### Point defects in crystals that contain magnesium: maximum atomic spin moment and maximum gap near the Fermi level

The table gives calculated values of the maximum atomic spin moment and maximum gap near the Fermi level for 16 point defects in crystals that contain magnesium. The calculations were done in SIESTA 5.4.2 with LDA. A separate method, PBE, was used to relax the crystal structures before these calculations were made.

```
crystal     crystal structure                                                               defect  max. spin moment of an atom (μB)  max. gap near the Fermi level (eV)
CaMg2S3O12             P6_3/m                                           Li-doped, cell of 36 atoms                              0.06                                 5.4
Mg2TiO4                spinel                                         Mg vacancy, cell of 27 atoms                              0.31                                 4.1
CsMgCl3              P6_3/mmc                                    Cs interstitial, cell of 31 atoms                              0.41                                 3.9
Mg4ZnO5                  R-3m                                         Zn vacancy, cell of 39 atoms                              0.25                                 3.5
MgZnH4O4                    –                     H vacancy (site 1 of 2), sheet, cell of 19 atoms                              0.58                                 3.0
MgCdW2O8                   P2                     Mg-on-W antisite (4-fold site), cell of 24 atoms                              0.88                                 2.4
MgGeO3                   C2/c                                                             12.5% Li                              0.24                                 2.3
Mg2C2S3O3                  C2                                            N-doped, cell of 30 atoms                              0.45                                 2.2
Mg2SiSnN4                 I-4                                            B-doped, cell of 32 atoms                              0.17                                 2.0
Mg2ZnCdS4               I-42m  Mn-doped, +1.2% biaxial strain in the (001) plane, cell of 32 atoms                              4.30                                 1.5
MgZnO2                     Cm                                                              8.33% N                              0.71                                 1.3
MgZnSeS                  Pmm2                                                             12.5% As                              0.55                                 1.2
MgZn3Cd2O6               C222                           Zn vacancy (site 2 of 2), cell of 23 atoms                              0.41                                 0.6
MgZn2CdO4                  Pm                                           Au-doped, cell of 32 atoms                              0.33                                 0.5
MgZnCdO3                P-3m1                                         Mg vacancy, cell of 47 atoms                              0.20                                 0.4
MgZn5O6                  P3m1                                            P-doped, cell of 36 atoms                              0.47                                 0.3
```

Looking at the maximum atomic spin moment, the two ends of the range are Mn-doped Mg2ZnCdS4 with 4.30 μB and Li-doped CaMg2S3O12 with 0.06 μB. The maximum gap near the Fermi level and the maximum atomic spin moment do not seem to be related in any clear way for these crystals.